Computed values of distance to the site's neighbours and change in volume per atom for bismuth-doped crystals that contain carbon

The following table contains distance to the site's neighbours and change in volume per atom for 11 bismuth-doped crystals that contain carbon. The values were calculated with the unnamed plane-wave code at the PBE level.

```
crystal      crystal structure                      defect  mean distance to neighbours (Å)  change in volume (%)
SiC                     P6_3mc  Bi-doped, cell of 48 atoms                             2.16                 2.736
Si4GeC5                    R3m  Bi-doped, cell of 40 atoms                             2.18                 3.363
WSiC2                   P6_3mc  Bi-doped, cell of 32 atoms                             2.29                 3.727
MoSiC2                     R3m  Bi-doped, cell of 28 atoms                             2.32                 4.457
Si3Ge2Sn2C3                R3m  Bi-doped, cell of 40 atoms                             2.36                 1.570
Ta2Nb3C5                  R-3m  Bi-doped, cell of 40 atoms                             2.37                 2.354
Ta3CN2                    Amm2  Bi-doped, cell of 36 atoms                             2.41                 3.249
Si4GeSnC2                   Pm  Bi-doped, cell of 32 atoms                             2.44                 2.946
TaMoCN                    P3m1  Bi-doped, cell of 32 atoms                             2.44                 2.381
ZrHf2CN2                  P3m1  Bi-doped, cell of 24 atoms                             2.46                 3.348
SiGe6C                    P3m1  Bi-doped, cell of 32 atoms                             2.66                 3.032
```

The change in volume per atom ranges from 1.570 % for Bi-doped Si3Ge2Sn2C3 to 4.457 % for Bi-doped MoSiC2. For these crystals, the distance to the site's neighbours cannot be judged from the change in volume per atom, as no clear trend is seen.